# Density and volume per atom in crystals that contain arsenic

For 13 crystals that contain arsenic, the table gives the density and volume per atom as calculated with PBEsol in Quantum ESPRESSO. The formula gives the mean atomic mass directly, independent of the calculations. We cannot tell from such calculations whether every crystal here can be made. A few of them exist only on paper.

```
crystal,density (g/cm³),mean atomic mass (u),volume per atom (Å³)
Sr3SbAs (Pm-3m),4.0,92,38.1
AsTe (NiAs type),6.7,101,24.9
Ga3CuAs2Te2 (P-4m2),5.7,85,24.7
Ga2In4As5N (C2),5.8,82,23.7
CaLiGaAs2 (P3m1),4.3,53,20.8
GaAs (Pa-3),5.8,72,20.8
Ga3BAs4 (R3m),5.3,65,20.4
TaAsSe2O2 (Cmmm),7.2,74,17.2
LaRu3As2 (P6/mmm),9.6,99,17.1
VAs2 (P6_222),7.4,67,15.1
B4SbAs2P (P-42m),5.1,43,14.1
Ni2As (P-62m),8.8,64,12.1
NbAsO4 (Cmmm),5.4,39,11.9
```

Where the mean atomic mass is higher, the volume per atom tends to be larger too. The tendency fails for LaRu3As2 against CaLiGaAs2: the mean atomic mass of LaRu3As2 is higher (99 u versus 53 u), and still its volume per atom is smaller (17.1 Å³ versus 20.8 Å³). The volume per atom is largest for Sr3SbAs and smallest for NbAsO4: 38.1 Å³ against 11.9 Å³.